# Computed maximum atomic spin moment and density of states near the Fermi level of crystals that contain chromium

The table holds calculated maximum atomic spin moment and density of states near the Fermi level. It covers 6 crystals that contain chromium. The method is MS2, and the program is VASP 6.6.1.

| crystal | structure | max. spin moment of an atom (μB) | DOS within 0.2 eV of the Fermi level (states/eV per atom) |
|---|---|---|---|
| Cr3Se4 | C2/m | 3.5 | 0.262 |
| CrN | rock salt | 2.7 | 0.308 |
| ZrCrN2 | P4/mmm | 2.6 | 0.326 |
| BaCrO3 | cubic perovskite | 2.0 | 0.703 |
| CrIr3 | Cu3Au type | 1.9 | 0.656 |
| NbCrN2 | P-6m2 | 0.9 | 0.480 |

Crystals with a higher density of states near the Fermi level mostly have a smaller maximum atomic spin moment. BaCrO3 and NbCrN2 run against this tendency. The density of states near the Fermi level of BaCrO3 is higher, at 0.703 states/eV per atom against 0.480 states/eV per atom. Yet its maximum atomic spin moment is larger, at 2.0 μB against 0.9 μB. The maximum atomic spin moment ranges from 0.9 μB for NbCrN2 to 3.5 μB for Cr3Se4.